Table of lattice parameter a, density and density of states near the Fermi level for crystals of the CsCl type

Listed below are 6 crystals of the CsCl type together with their lattice parameter a, density and density of states near the Fermi level. All values were calculated with r2SCAN+D4 using VASP.

| crystal | a (Å) | density (g/cm³) | DOS within 0.2 eV of the Fermi level (states/eV per atom) |
|---|---|---|---|
| LiAg | 3.1282 | 6.2 | 0.3 |
| MgAu | 3.2545 | 10.7 | 0.3 |
| MgAg | 3.2875 | 6.2 | 0.3 |
| CaCd | 3.8037 | 4.6 | 0.6 |
| CaTl | 3.8493 | 7.1 | 0.4 |
| SrMg | 4.1842 | 2.5 | 0.9 |

When the crystals are compared by density of states near the Fermi level, those with the higher values are mostly found to have a larger lattice parameter a too. CaCd and CaTl go against this. Although the density of states near the Fermi level of CaCd (0.6 states/eV per atom) is higher than that of CaTl (0.4 states/eV per atom), a smaller lattice parameter a is obtained for CaCd: 3.8037 Å against 3.8493 Å. The lattice parameter a of SrMg, 4.1842 Å, is the largest value in the table. At the other end, 3.1282 Å is obtained for LiAg.